### Calculated lattice parameter a, band gap and density of crystals of space group P-43m

The table below gives the calculated lattice parameter a, band gap and density of 8 crystals of space group P-43m, obtained with rev-vdW-DF2 in Quantum ESPRESSO.

<table>
<tr><th>crystal</th><th>a (Å)</th><th>band gap (eV)</th><th>density (g/cm³)</th></tr>
<tr><td>SnI4</td><td>6.119</td><td>0.581</td><td>4.5</td></tr>
<tr><td>ZrI4</td><td>6.113</td><td>2.345</td><td>4.4</td></tr>
<tr><td>HfBr4</td><td>5.740</td><td>3.828</td><td>4.4</td></tr>
<tr><td>SnBr4</td><td>5.670</td><td>1.585</td><td>4.0</td></tr>
<tr><td>PbBr4</td><td>5.648</td><td>0.177</td><td>4.9</td></tr>
<tr><td>GeBr4</td><td>5.627</td><td>1.890</td><td>3.7</td></tr>
<tr><td>SnCl4</td><td>5.350</td><td>2.579</td><td>2.8</td></tr>
<tr><td>Ga4N</td><td>4.386</td><td>0.000</td><td>5.8</td></tr>
</table>

At the top end, Ga4N reaches a density of 5.8 g/cm³, and at the bottom end SnCl4 has 2.8 g/cm³. On the whole, the band gap is smaller where the density is higher.

Not every pair fits. HfBr4 has a density of 4.4 g/cm³ and GeBr4 one of 3.7 g/cm³, yet the band gap of HfBr4 (3.828 eV) is larger than that of GeBr4 (1.890 eV). The series GeBr4 3.7 g/cm³, SnBr4 4.0 g/cm³, PbBr4 4.9 g/cm³ changes one element down a group, and the density increases each time. Averaged over the 3 crystals that contain tin, the density is 3.8 g/cm³. For the others it is 4.6 g/cm³.